The table below lists the formation energy and volume per atom of 10 crystals of space group P4mm, all calculated with PBEsol in VASP.

| crystal | formation energy (eV/atom) | volume per atom (Å³) |
|---|---|---|
| CuPtRuMo9 | 0.103 | 14.8 |
| Cu2PbAsP | 0.084 | 20.3 |
| W3MoS12 | -0.043 | 28.9 |
| Ta3SbSe10 | -0.058 | 42.7 |
| LiLaCu4Ge4 | -0.287 | 17.0 |
| Ti5Al10Co | -0.424 | 15.1 |
| Ni3PdPt2Si6 | -0.564 | 12.9 |
| Al3NiCuRh | -0.664 | 12.6 |
| RuSbO3 | -0.854 | 12.4 |
| BaSrHfTiO6 | -3.352 | 13.2 |

As a rough rule in this table, the volume per atom is larger for crystals whose formation energy is higher, although not every pair follows it. This does not hold for CuPtRuMo9 and Ta3SbSe10: the formation energy of CuPtRuMo9 is higher (0.103 eV/atom compared with -0.058 eV/atom), but its volume per atom is smaller, 14.8 Å³ against 42.7 Å³. A further case that does not fit is Al3NiCuRh compared with BaSrHfTiO6: even with the higher formation energy of the two, -0.664 eV/atom against -3.352 eV/atom, Al3NiCuRh shows a smaller volume per atom of 12.6 Å³, while BaSrHfTiO6 sits at 13.2 Å³. Of all the entries, CuPtRuMo9 shows the highest formation energy (0.103 eV/atom) and BaSrHfTiO6 the lowest (-3.352 eV/atom).